### Calculated net spin moments per atom for crystals of space group P3m1

The rows hold 14 crystals of space group P3m1. Their net spin moments per atom are calculated values, obtained with PBE+D3(BJ) in GPAW. The mean atomic mass is not a calculated result. It follows from the formula.

| crystal | mean atomic mass (u) | net moment per atom (μB) |
|---|---|---|
| ReTeSe | 130.9 | 0.033 |
| VSn2Te3Se3 | 100.9 | 0.144 |
| Ta3VSeS7 | 74.8 | 0.068 |
| V4Te3Se2S3 | 70.1 | 0.275 |
| V2TeSe2S | 69.9 | 0.294 |
| TiVTe2S2 | 69.7 | 0.074 |
| VReSeS3 | 68.7 | 0.157 |
| VInSe2S2 | 64.6 | 0.140 |
| NbVW2S8 | 64.0 | 0.079 |
| ZrReMo2S8 | 60.5 | 0.040 |
| VPBr | 53.9 | 0.333 |
| VMoSeS3 | 53.7 | 0.123 |
| TiVSe2S2 | 53.5 | 0.133 |
| VSbS4 | 50.2 | 0.175 |

The largest net spin moment per atom belongs to VPBr (0.333 μB), and the smallest net spin moment per atom to ReTeSe (0.033 μB). In this table the net spin moment per atom neither rises nor falls with the mean atomic mass in any clear way. Compare V4Te3Se2S3 (mean atomic mass 70.1 u, net spin moment per atom 0.275 μB) with TiVTe2S2 (mean atomic mass 69.7 u, net spin moment per atom 0.074 μB). The mean atomic mass is nearly equal, the net spin moment per atom is not. The crystals that contain rhenium, 3 of them, have a mean net spin moment per atom of 0.077 μB. For those that do not, it is 0.167 μB.